Densities of states near the Fermi level computed for crystals that contain vanadium

The table lists densities of states near the Fermi level for 8 crystals that contain vanadium, calculated with LDA in VASP. All geometries come from a prior relaxation with r2SCAN. Mean atomic mass comes from the formula, not from the calculations.

| crystal | mean atomic mass (u) | DOS within 0.2 eV of the Fermi level (states/eV per atom) |
|---|---|---|
| V2SiC (R-3m) | 35.49 | 1.020 |
| V5Si (Cmmm) | 47.13 | 1.018 |
| V2Co (I4/mcm) | 53.61 | 1.143 |
| VWCN (P3m1) | 65.20 | 0.558 |
| V2Zn5In (C222) | 67.95 | 0.885 |
| Ta2VC3 (Immm) | 74.81 | 0.445 |
| V2Zn5Pt (C222) | 77.98 | 0.894 |
| VWGe4 (C2/m) | 87.55 | 0.390 |

The density of states near the Fermi level ranges from 0.390 states/eV per atom for VWGe4 to 1.143 states/eV per atom for V2Co. Where the density of states near the Fermi level is higher, the mean atomic mass is usually lower. The trend breaks for V2Zn5Pt and VWCN. Although the density of states near the Fermi level of V2Zn5Pt is higher, at 0.894 states/eV per atom against 0.558 states/eV per atom, its mean atomic mass of 77.98 u is higher than the 65.20 u of VWCN.